# Calculated elastic constant C44, minimum optical phonon frequency and transverse speed of sound of crystals of space group R32

Listed below are the elastic constant C44, minimum optical phonon frequency and transverse speed of sound of 9 crystals of space group R32, each computed at the PET-MAD-S 1.6 level with UPET 0.3.1.

| crystal | C44 (GPa) | min. optical phonon at Γ (cm⁻¹) | transverse speed of sound (km/s) |
|---|---|---|---|
| Ca3BBr3N2 | 11.05 | 51.88 | 2.06 |
| InAg5 | 23.96 | 64.29 | 1.64 |
| GaInS3 | 18.48 | 63.85 | 2.39 |
| HfNb5N6 | 175.19 | 162.51 | 4.41 |
| Ta2VN3 | 205.58 | 208.37 | 4.17 |
| Si5Sn | 20.86 | 76.79 | 1.93 |
| TaMo2N3 | 103.68 | 168.08 | 3.26 |
| TiNb5N6 | 180.62 | 186.72 | 4.91 |
| In4Se3S3 | 16.58 | 53.31 | 1.99 |

Of the crystals in the table, Ta2VN3 had the highest elastic constant C44 (205.58 GPa) and Ca3BBr3N2 the lowest elastic constant C44 (11.05 GPa). On the whole, the elastic constant C44 and the minimum optical phonon frequency rose together: crystals whose elastic constant C44 was higher mostly also had a higher minimum optical phonon frequency. Compared with Si5Sn, InAg5 had a higher elastic constant C44 (23.96 GPa against 20.86 GPa) but a lower minimum optical phonon frequency (64.29 cm⁻¹ against 76.79 cm⁻¹), contrary to the trend. The 5 crystals that contain nitrogen had a mean elastic constant C44 of 135.22 GPa, compared with 19.97 GPa for the remainder.